# Films that contain rhenium compared by work function and density of states near the Fermi level

For 7 films that contain rhenium, work function and density of states near the Fermi level were calculated with PBEsol in VASP and are tabulated below. All crystal structures had been relaxed with PBE prior to these calculations.

```
crystal        crystal structure    film  work function (eV)  DOS within 0.2 eV of the Fermi level (states/eV per atom)
TiRe(010)                   Cmmm  18.2 Å               4.848                                                       1.15
TiRe2Mo(110)             Heusler  11.0 Å               4.760                                                       0.90
Ta2RuRe(110)             Heusler   6.8 Å               4.797                                                       0.81
Re2SiGe(100)                P2_1   4.9 Å               4.834                                                       0.75
ReWB(110)                   Fmmm   8.1 Å               4.525                                                       0.73
ReTe2(001)                  Pa-3  13.1 Å               4.651                                                       0.62
NbReSi(10-10)              P-62m  17.9 Å               4.531                                                       0.57
```

Among these crystals, TiRe(010) shows the largest work function and ReWB(110) the smallest, with 4.848 eV and 4.525 eV. Crystals with a larger work function mostly have a higher density of states near the Fermi level as well. Compared with TiRe2Mo(110), Re2SiGe(100) has a larger work function, 4.834 eV against 4.760 eV, but a lower density of states near the Fermi level, 0.75 states/eV per atom against 0.90 states/eV per atom.